Results for indium vacancies in crystals that contain nitrogen: outward shift of the neighbours and maximum shift of a host atom

Below are 15 indium vacancies in crystals that contain nitrogen with their outward shift of the neighbours and maximum shift of a host atom. All values were calculated with PBEsol using VASP 6.6.1.

| crystal | crystal structure | defect | mean outward shift of neighbours (Å) | max. shift of a host atom (Å) |
|---|---|---|---|---|
| Zr4AlInN2 | P-6m2 | In vacancy, −2% biaxial strain in the (0001) plane, cell of 31 atoms | -0.01 | 0.0 |
| Ti4In2CN | P-3m1 | In vacancy, cell of 31 atoms | 0.00 | 0.0 |
| Sc2AlIn2N5 | R3m | In vacancy (site 2 of 2), cell of 39 atoms | 0.10 | 0.1 |
| ScGaIn2N4 | P3m1 | In vacancy (site 1 of 2), cell of 31 atoms | 0.15 | 0.2 |
| AlGaIn2N4 | I-4 | In vacancy (site 1 of 2), +1.5% biaxial strain in the (001) plane, cell of 31 atoms | 0.35 | 0.3 |
| Ga2In3N5 | R3m | In vacancy (site 1 of 3), cell of 29 atoms | 0.11 | 0.1 |
| AlGa3In4N8 | P3m1 | In vacancy (site 2 of 4), cell of 47 atoms | 0.08 | 0.1 |
| Sc3GaIn3N7 | R3m | In vacancy (site 1 of 3), cell of 41 atoms | 0.14 | 0.2 |
| In5BP2N4 | P3m1 | In vacancy (site 5 of 5), cell of 35 atoms | 0.17 | 0.2 |
| Al4In2PN5 | P3m1 | In vacancy (4-fold site), cell of 35 atoms | 0.12 | 0.4 |
| La3InN | Pm-3m | In vacancy, cell of 39 atoms | 0.07 | 0.1 |
| GaInN2 | P3m1 | In vacancy (site 2 of 3), cell of 35 atoms | 0.08 | 0.2 |
| Ga2InN3 | P6_3mc | In vacancy, cell of 35 atoms | 0.04 | 0.2 |
| Sc3Al3GaIn4BN12 | P3 | In vacancy (site 3 of 4), cell of 23 atoms | 0.01 | 0.1 |
| GaIn2N3 | P3m1 | In vacancy (site 1 of 4), cell of 35 atoms | 0.13 | 0.2 |

- The largest outward shift of the neighbours in the table belongs to the In vacancy in AlGaIn2N4, at 0.35 Å, and the smallest outward shift of the neighbours belongs to the In vacancy in Zr4AlInN2, at -0.01 Å.
- On the whole, a larger outward shift of the neighbours goes along with a larger maximum shift of a host atom in this table.
- The In vacancy in Ga2In3N5 and the In vacancy in Ga2InN3 go against the trend. With 0.11 Å against 0.04 Å, the In vacancy in Ga2In3N5 has the larger outward shift of the neighbours, yet its maximum shift of a host atom of 0.1 Å is smaller than the 0.2 Å of the In vacancy in Ga2InN3.
- The In vacancy in In5BP2N4 and the In vacancy in Al4In2PN5 also go against the trend. The In vacancy in In5BP2N4 has the larger outward shift of the neighbours (0.17 Å against 0.12 Å), yet its maximum shift of a host atom is smaller (0.2 Å against 0.4 Å).